### Maximum instantaneous d-shell moment, band gap and maximum lasting d-shell moment in crystals of space group Fm-3m, computed values

We ran PBEsol+DMFT calculations in w2dynamics 1.1.5 on the bands of Quantum ESPRESSO 7.5 for 13 crystals of space group Fm-3m. The table shows the resulting maximum instantaneous d-shell moment, band gap and maximum lasting d-shell moment. We did not relax the structures with the same method. The relaxation was done before, with HSE06. The calculations assume a paramagnet at 600 K. No calculation is needed for the mean atomic mass. The formula gives it.

\begin{tabular}{lrrrr}
\hline
crystal & max. instantaneous moment of a d shell (μB) & band gap (eV) & mean atomic mass (u) & max. lasting moment of a d shell (μB) \\
\hline
Ba2RuBO6 & 2.60 & 0.84 & 48 & 2.263 \\
BaMnF6 & 3.10 & 3.78 & 38 & 2.952 \\
Ba2ScRuO6 & 2.64 & 1.15 & 52 & 2.312 \\
Ba2RuBiO6 & 2.77 & 0.56 & 68 & 2.472 \\
Ca2AlRuO6 & 2.57 & 0.92 & 30 & 2.238 \\
Ba2TlRuO6 & 2.71 & 1.34 & 68 & 2.393 \\
Ca2RuBiO6 & 2.80 & 0.27 & 49 & 2.501 \\
MnZnF6 & 3.12 & 2.80 & 29 & 2.969 \\
Sr2ScRuO6 & 2.64 & 1.14 & 42 & 2.317 \\
RuPb2BiO6 & 2.72 & 0.39 & 82 & 2.406 \\
Ca2ScRuO6 & 2.61 & 0.71 & 32 & 2.284 \\
MgMnF6 & 3.08 & 3.22 & 24 & 2.930 \\
Sr2RuBiO6 & 2.79 & 0.25 & 58 & 2.494 \\
\hline
\end{tabular}

The maximum lasting d-shell moment spans from 2.238 μB for Ca2AlRuO6 to 2.969 μB for MnZnF6. Crystals with a larger maximum lasting d-shell moment tend to have a larger maximum instantaneous d-shell moment as well.